Computed values of band gap, volume per atom and lattice parameter b across crystals of space group Fddd that contain oxygen

For 6 crystals of space group Fddd that contain oxygen, the band gap, volume per atom and lattice parameter b were calculated with PBE using SIESTA. The results are collected in the following table. Mean atomic masses are included for reference. They follow from the formula and are not outputs of the calculations.

| crystal | band gap (eV) | volume per atom (Å³) | mean atomic mass (u) | b (Å) |
|---|---|---|---|---|
| SnO2 | 1.7 | 23.60 | 50.2 | 11.53 |
| GeO2 | 2.8 | 17.17 | 34.9 | 10.33 |
| Na2SeO4 | 2.8 | 14.70 | 27.0 | 10.32 |
| InOF | 1.2 | 13.40 | 49.9 | 8.59 |
| LiAuO | 0.6 | 13.37 | 73.3 | 8.29 |
| Na2SO4 | 4.9 | 13.08 | 20.3 | 9.86 |

Crystals with a larger lattice parameter b tend to have a larger volume per atom as well, although the relation is not strict. The tendency does not hold for Na2SO4 and InOF: with 9.86 Å the lattice parameter b of Na2SO4 is larger than the 8.59 Å of InOF, while the volume per atom of Na2SO4, 13.08 Å³, is smaller than that of InOF, 13.40 Å³.